Crystals of space group R3m that contain selenium, effective hole mass, band gap and maximum zone-centre phonon frequency without LO shift

I calculated the effective hole mass, band gap and maximum zone-centre phonon frequency without LO shift of 12 crystals of space group R3m that contain selenium with r2SCAN, using the unnamed plane-wave code, and collected the results in the table below. The mean atomic mass is not a result of the calculations. It follows directly from each formula.

```
crystal      mean atomic mass (u)  hole mass (mₑ)  band gap (eV)  max. phonon at Γ, no LO shift (cm⁻¹)
Zn3BeSeS3                   47.54             0.5           2.94                                   482
AlCuSeS                     50.39             0.4           0.52                                   530
ZnSe                        72.18             0.3           1.90                                   241
Cd2SeS                      83.96             0.3           1.18                                   288
Zn2CdHgSe4                  94.96             0.2           0.52                                   224
Cd5Te2SeS2                  96.03             0.2           0.45                                   283
Cd5Te2Se2S                 100.73             0.2           0.52                                   272
MgCd4Te3Se2                101.47             0.3           0.77                                   301
ZnCd4Te3Se2                105.58             0.3           0.72                                   215
ZnBiAsSe                   107.06             0.3           0.44                                   230
CdSnPb2Se4                 120.18             0.3           0.55                                   160
CdPb3Te2Se2                143.39             0.3           0.85                                   144
```

I see a tendency for crystals with a higher mean atomic mass to have a lower maximum zone-centre phonon frequency without LO shift, with some exceptions. This does not hold for MgCd4Te3Se2 and ZnSe: MgCd4Te3Se2 has the higher mean atomic mass of the two, 101.47 u against 72.18 u, and still the higher maximum zone-centre phonon frequency without LO shift, 301 cm⁻¹ against 241 cm⁻¹.